## Results for crystals of space group Cmc2_1: density and mean nearest-neighbour distance

The following table holds calculated density and mean nearest-neighbour distance for 11 crystals of space group Cmc2_1. The calculations used PET-OMat-S and were run in UPET. The mean atomic mass requires no calculation of the crystal. It follows from the formula alone.

\begin{tabular}{lrrr}
\hline
crystal & mean atomic mass (u) & density (g/cm³) & mean nearest-neighbour distance (Å) \\
\hline
Zr2TaCo2Si3 & 71 & 7.846 & 2.43 \\
Al2O3 & 20 & 2.501 & 1.74 \\
AlGa2P3 & 43 & 3.436 & 2.38 \\
ZrGeTe4 & 112 & 5.929 & 2.77 \\
Mg2CdS3 & 43 & 2.958 & 2.48 \\
Si2As2O & 44 & 3.528 & 1.95 \\
LiSi2N3 & 18 & 2.942 & 1.78 \\
Si2N2O & 20 & 2.737 & 1.68 \\
CdPb2As2 & 135 & 7.869 & 2.86 \\
Ca3Mn2O7 & 29 & 4.078 & 2.02 \\
ScZr2HfN & 84 & 7.329 & 2.38 \\
\hline
\end{tabular}

- Crystals with a higher mean atomic mass tend to have a larger mean nearest-neighbour distance as well, though not without exception.
- ScZr2HfN and Mg2CdS3 go against this tendency: ScZr2HfN has the higher mean atomic mass of the two (84 u against 43 u), yet its mean nearest-neighbour distance, 2.38 Å, is smaller than that of Mg2CdS3, 2.48 Å.
- Of the crystals in the table, CdPb2As2 has the largest mean nearest-neighbour distance, 2.86 Å, and Si2N2O the smallest mean nearest-neighbour distance, 1.68 Å.